**Fermi velocity, density of states near the Fermi level and net spin moment per atom of crystals of three elements**

Calculations with LDA in Elk give the Fermi velocity, density of states near the Fermi level and net spin moment per atom of the 8 crystals of three elements listed in the table below. Before these calculations were made, the structures were relaxed with PBEsol, a different method. One column stands apart: the mean atomic mass is fixed by the formula and is not a result of the calculations.

| crystal | mean Fermi velocity (×10⁵ m/s) | DOS within 0.2 eV of the Fermi level (states/eV per atom) | net moment per atom (μB) | mean atomic mass (u) |
|---|---|---|---|---|
| VNiSi (half-Heusler) | 1.5 | 1.392 | 0.268 | 46 |
| NaVS2 (R-3m) | 0.9 | 1.093 | 0.495 | 35 |
| NaVSe2 (R-3m) | 0.9 | 1.106 | 0.500 | 58 |
| AgPd2Ru (Heusler) | 2.3 | 1.214 | 0.537 | 105 |
| GaFe2Au (Heusler) | 2.9 | 1.006 | 1.052 | 95 |
| GaFeCo2 (Heusler) | 4.8 | 0.377 | 1.222 | 61 |
| MnNiSb (half-Heusler) | 7.6 | 0.266 | 1.330 | 78 |
| LiGdAg2 (P4/mmm) | 4.0 | 0.851 | 1.809 | 95 |

As a broad tendency, the crystals with the larger net spin moment per atom are also those with the higher Fermi velocity, but the tendency admits exceptions. One departure from the rule is found in NaVSe2, whose net spin moment per atom of 0.500 μB is larger than the 0.268 μB of VNiSi, while its Fermi velocity of 0.9 ×10⁵ m/s is lower than the 1.5 ×10⁵ m/s of VNiSi.

The net spin moment per atom spans a range from 0.268 μB for VNiSi up to 1.809 μB for LiGdAg2. It is useful to split the table. The 3 crystals that contain vanadium average 0.421 μB in net spin moment per atom, while the others average 1.190 μB.